The following table gives substitution energy, distance to the site's neighbours and change in volume per atom for 14 indium-doped crystals, as calculated by CP2K at the LDA level.

| crystal | crystal structure | defect | substitution energy (eV) | mean distance to neighbours (Å) | change in volume (%) |
|---|---|---|---|---|---|
| GeSiC2 | P-4m2 | In-doped, cell of 32 atoms | 2.97 | 2.131 | 2.2 |
| MoSnS4 | P-6m2 | In-doped, cell of 24 atoms | -0.21 | 2.550 | 0.2 |
| GaAs | zinc blende | In-doped, cell of 54 atoms | 0.41 | 2.564 | 0.9 |
| Cu2HgSiSe4 | I-4 | In-doped, cell of 32 atoms | -0.10 | 2.566 | 1.9 |
| Al2CdS4 | spinel | In-doped, cell of 28 atoms | 1.54 | 2.575 | 2.2 |
| Ga3AlAs4 | Pmm2 | In-doped, cell of 32 atoms | 0.36 | 2.578 | 1.4 |
| GeSn | zinc blende | In-doped, cell of 32 atoms | 0.31 | 2.590 | -0.1 |
| Ge3Sn | P6_3mc | In-doped, cell of 32 atoms | 0.30 | 2.599 | 1.2 |
| Si5Sn | P-3m1 | In-doped, cell of 36 atoms | 0.83 | 2.608 | 1.1 |
| MoSeS | P3m1 | In-doped, cell of 36 atoms | 4.39 | 2.703 | 1.7 |
| TiSn3Se8 | P-3m1 | In-doped, cell of 36 atoms | 0.21 | 2.708 | -1.2 |
| Ge3TeSeS | P3m1 | In-doped, cell of 24 atoms | -0.25 | 2.837 | 0.8 |
| Bi4Se3 | R-3m | In-doped, cell of 28 atoms | -0.23 | 2.845 | -1.1 |
| NiSnSb2 | R3m | In-doped, cell of 28 atoms | -1.52 | 2.977 | -0.5 |

Change in volume per atom and substitution energy tend to rise together across the table. In-doped Cu2HgSiSe4 departs from the tendency relative to In-doped GaAs: change in volume per atom 1.9 % against 0.9 %, substitution energy -0.10 eV against 0.41 eV. Its substitution energy is thus lower although its change in volume per atom is larger. Substitution energy ranges from -1.52 eV for In-doped NiSnSb2 to 4.39 eV for In-doped MoSeS.

All defects are neutral, and defect energies are given relative to the pure elements as the source and sink of atoms.